Surface energy and mean nearest-neighbour distance of films that contain germanium

For 13 films that contain germanium, the surface energy and mean nearest-neighbour distance were calculated with r2SCAN using VASP, and the results are given below.

| crystal | crystal structure | film | surface energy (J/m²) | mean nearest-neighbour distance (Å) |
|---|---|---|---|---|
| Hf2Ge(101) | I4/mcm | 4.1 Å | 2.1 | 2.77 |
| Na6ZnGe2(010) | C2/m | 7.8 Å | 0.5 | 2.77 |
| MgGeSb2(11-20) | P3m1 | 6.6 Å | 0.3 | 2.65 |
| CsGeBr2Cl(010) | Cm | 4.0 Å | 0.1 | 2.64 |
| WGe2(100) | I4/mmm | 6.6 Å | 2.1 | 2.62 |
| RuGe(110) | CsCl type | 12.7 Å | 1.4 | 2.55 |
| PtIrGe2(100) | Pmn2_1 | 7.4 Å | 1.6 | 2.43 |
| IrGe(010) | Pnma | 3.6 Å | 1.2 | 2.42 |
| AlGeP(11-20) | P3m1 | 5.9 Å | 1.1 | 2.35 |
| Cu2GeS3(010) | Cc | 5.6 Å | 0.5 | 2.22 |
| Si3Ge4C(11-20) | P3m1 | 7.5 Å | 0.8 | 2.20 |
| GeO2(100) | rutile | 8.9 Å | 1.2 | 1.85 |
| Ge2N2O(110) | Cmc2_1 | 9.8 Å | 1.5 | 1.77 |

In this table, the mean nearest-neighbour distance does not follow the surface energy in any clear way.